Below are the densities of states near the Fermi level of 13 crystals that contain germanium. These were computed, not measured. We used vdW-DF2 as run in SIESTA. We did not relax the structures here. That had been done earlier with PBEsol. The mean atomic mass was not a result of the calculations. It followed from the formula.

\begin{tabular}{lrr}
\hline
crystal & DOS within 0.2 eV of the Fermi level (states/eV per atom) & mean atomic mass (u) \\
\hline
SrCaScGeO6 (F-43m) & 0.48 & 34 \\
TiSiGe (C2/c) & 0.37 & 50 \\
NiAg2GeO4 (Pmm2) & 0.24 & 51 \\
TlGe2AsN4 (I-4) & 0.69 & 60 \\
TiGe2 (Fddd) & 0.36 & 64 \\
TlGe2SbN4 (I-4) & 0.51 & 66 \\
CoCuGe2 (Pmn2\_1) & 0.40 & 67 \\
LaAlGe (I4\_1md) & 0.20 & 80 \\
HfTiGe2 (Amm2) & 0.40 & 93 \\
TaGe3 (I4/mmm) & 0.70 & 100 \\
HfCuGe (I4/mmm) & 0.27 & 105 \\
HfAgGe (I4/mmm) & 0.25 & 120 \\
HfAuGe (I4/mmm) & 0.27 & 149 \\
\hline
\end{tabular}

Density of states near the Fermi level and mean atomic mass showed no clear relation in this table. Among the crystals that contain hafnium, 4 in all, the density of states near the Fermi level averaged 0.30 states/eV per atom. The remaining crystals averaged 0.44 states/eV per atom.